Values of volumes per atom for 14 crystals that contain carbon are given below. They were calculated with the chgnet package at the CHGNet 0.3.0 level. Mean atomic mass comes from the chemical formula, not from the calculations.

| crystal | volume per atom (Å³) | mean atomic mass (u) |
|---|---|---|
| HfTiSiC (R3m) | 14.478 | 66.61 |
| HfC (NiAs type) | 13.228 | 95.25 |
| PrRu3C2 (P6/mmm) | 13.129 | 78.02 |
| TaW3C2 (P6_3/mmc) | 12.906 | 126.08 |
| Ta4AlC3 (P6_3/mmc) | 12.848 | 98.35 |
| Hf5NbC3N3 (P3m1) | 11.956 | 88.62 |
| Ta5NbC6 (Pmmm) | 11.293 | 89.14 |
| Nb2CN (Pm) | 11.276 | 52.96 |
| Ta4MoC5 (R-3m) | 11.109 | 87.98 |
| HfTiCN (R3m) | 11.060 | 63.09 |
| SiC (P3m1) | 10.498 | 20.05 |
| Ti5CN4 (I4/m) | 9.696 | 30.74 |
| CO2 (P3_121) | 7.388 | 14.67 |
| Be2C (antifluorite) | 6.772 | 10.01 |

Crystals with a higher mean atomic mass mostly have a larger volume per atom as well. An exception: Ta4AlC3 has a higher mean atomic mass than HfTiSiC (98.35 u against 66.61 u), yet its volume per atom of 12.848 Å³ is smaller than the 14.478 Å³ of HfTiSiC.

Splitting the table, the 4 crystals that contain hafnium average 12.681 Å³ in volume per atom. The others average 10.691 Å³. HfTiSiC and Be2C mark the two ends of the volume per atom range. The value is 14.478 Å³ for HfTiSiC and 6.772 Å³ for Be2C.